### Crystals that contain barium and their density of states near the Fermi level, density, band gap and mean nearest-neighbour distance

For 15 crystals that contain barium we ran RPBE calculations in SIESTA 5.4.2. The table shows the resulting density of states near the Fermi level, density, band gap and mean nearest-neighbour distance.

| crystal | DOS within 0.2 eV of the Fermi level (states/eV per atom) | density (g/cm³) | band gap (eV) | mean nearest-neighbour distance (Å) |
|---|---|---|---|---|
| Cs2BaTiS4 (P-3m1) | 0.8 | 3.80 | 0.0 | 3.01 |
| Cs2BaZrS4 (P-3m1) | 1.0 | 3.92 | 0.0 | 3.02 |
| BaAl4 (I4/mmm) | 0.3 | 3.39 | 0.0 | 2.88 |
| BaNbO3 (cubic perovskite) | 0.3 | 6.42 | 0.0 | 2.25 |
| BaCo2As2 (I4/mmm) | 0.7 | 6.46 | 0.0 | 2.59 |
| BaBiO3 (cubic perovskite) | 0.2 | 7.27 | 0.0 | 2.43 |
| Cs2BaHfS4 (P-3m1) | 0.9 | 4.53 | 0.0 | 3.01 |
| BaMoO3 (cubic perovskite) | 0.4 | 6.81 | 0.0 | 2.22 |
| Ba4AlSn3 (Pmm2) | 0.5 | 4.69 | 0.0 | 3.33 |
| BaPd2As2 (C2/m) | 0.5 | 7.27 | 0.0 | 2.77 |
| BaIrO3 (cubic perovskite) | 0.9 | 9.07 | 0.0 | 2.22 |
| BaCu2As2 (C2/m) | 0.4 | 6.22 | 0.0 | 2.73 |
| BaGa4Ag3 (P4/mmm) | 0.5 | 6.34 | 0.0 | 2.88 |
| BaSrGa8 (C2/m) | 0.3 | 5.47 | 0.0 | 2.84 |
| BaGa4Au3 (P4/mmm) | 0.4 | 8.90 | 0.0 | 2.85 |

Do not expect a monotonic group trend in mean nearest-neighbour distance here. The series is Cs2BaTiS4 3.01 Å, Cs2BaZrS4 3.02 Å, Cs2BaHfS4 3.01 Å. If you compare pairs of crystals, the one with the larger mean nearest-neighbour distance mostly has the lower density. The tendency does not hold for BaGa4Au3 and BaNbO3. The mean nearest-neighbour distance of BaGa4Au3 is 2.85 Å and that of BaNbO3 is 2.25 Å, but the density of BaGa4Au3 (8.90 g/cm³) is higher than that of BaNbO3 (6.42 g/cm³).

Keep in mind that not every crystal listed here has necessarily been made. Some are known only from calculations, and these calculations cannot show whether they can be made.